# Comparison of films with (110) faces that contain iron by work function, net spin moment per atom and density of states near the Fermi level

The table lists the work function, net spin moment per atom and density of states near the Fermi level of 6 films with (110) faces that contain iron, calculated with RPBE in VASP. The calculations rest on structures relaxed earlier with PBEsol.

<table>
<tr><th>crystal</th><th>crystal structure</th><th>film</th><th>work function (eV)</th><th>net moment per atom (μB)</th><th>DOS within 0.2 eV of the Fermi level (states/eV per atom)</th></tr>
<tr><td>InFeCo2(110)</td><td>Heusler</td><td>8.3 Å</td><td>4.339</td><td>1.3</td><td>0.85</td></tr>
<tr><td>Mn2FeCuPd2Si2(110)</td><td>–</td><td>8 Å, Cu at the surface</td><td>4.445</td><td>1.1</td><td>0.48</td></tr>
<tr><td>FeNi(110)</td><td>P4/mmm</td><td>7.0 Å</td><td>4.449</td><td>1.7</td><td>1.00</td></tr>
<tr><td>MnFePdSi(110)</td><td>–</td><td>8 Å, Fe at the surface</td><td>4.456</td><td>1.2</td><td>0.64</td></tr>
<tr><td>MnFe2Co(110)</td><td>P4mm</td><td>7.9 Å</td><td>4.606</td><td>2.1</td><td>1.16</td></tr>
<tr><td>Fe(110)</td><td>bcc</td><td>5.9 Å</td><td>4.702</td><td>2.6</td><td>1.04</td></tr>
</table>

The net spin moment per atom ranges from 1.1 μB for Mn2FeCuPd2Si2(110) to 2.6 μB for Fe(110). Ordered by density of states near the Fermi level, the crystals fall roughly into the same order of net spin moment per atom. One departure from this trend concerns MnFe2Co(110) and Fe(110). Although the density of states near the Fermi level of MnFe2Co(110) is higher (1.16 states/eV per atom versus 1.04 states/eV per atom), its net spin moment per atom is smaller (2.1 μB versus 2.6 μB).